Calculated maximum gap near the Fermi level and distance to the site's neighbours of point defects in crystals that contain copper

This table brings together 14 point defects in crystals that contain copper and reports their maximum gap near the Fermi level and distance to the site's neighbours, which we compute with PBEsol in the unnamed code.

| crystal | crystal structure | defect | max. gap near the Fermi level (eV) | mean distance to neighbours (Å) |
|---|---|---|---|---|
| NaCu7O4 | C2/m | N-doped, cell of 24 atoms | 0.9 | 1.80 |
| CuCSN | R3m | Se-doped, cell of 32 atoms | 2.0 | 1.81 |
| InCuO2 | C2/m | Zn-doped, +0.75% biaxial strain in the (11-20) plane, cell of 36 atoms | 0.2 | 1.82 |
| LaYCuAuO4 | P-6m2 | Ag-doped, cell of 48 atoms | 2.3 | 1.99 |
| CuBS2 | I-42d | 6.25% Zn | 1.6 | 2.29 |
| CuInS2 | P-4m2 | 25% Zn | 0.3 | 2.34 |
| BaScCuSe3 | Cmcm | As-doped, cell of 36 atoms | 0.4 | 2.36 |
| NaY2CuS4 | Cmcm | 6.25% As | 0.5 | 2.40 |
| ZnCu2GeS4 | Pmn2_1 | In-doped, cell of 32 atoms | 0.5 | 2.45 |
| Cu2ZnSnS4 | I-4 | Au-doped, cell of 32 atoms | 0.3 | 2.45 |
| MgCu2SiS4 | Pmn2_1 | Sb-doped, cell of 32 atoms | 1.2 | 2.51 |
| GaCuO2 | Pna2_1 | Pb-doped, cell of 32 atoms | 0.5 | 2.58 |
| CuP2 | P2_1/c | Hg-doped, cell of 24 atoms | 0.6 | 2.59 |
| AlCuHg2S4 | I-4 | Bi-doped, cell of 40 atoms | 0.6 | 2.75 |

Across the table, the distance to the site's neighbours and the maximum gap near the Fermi level appear unrelated. For Se-doped CuCSN the distance to the site's neighbours is 1.81 Å and for Zn-doped InCuO2 it is 1.82 Å, almost the same, but the maximum gap near the Fermi level reaches 2.0 eV and 0.2 eV respectively. Ag-doped LaYCuAuO4 has the largest maximum gap near the Fermi level in the table, 2.3 eV, and Zn-doped InCuO2 the smallest, 0.2 eV.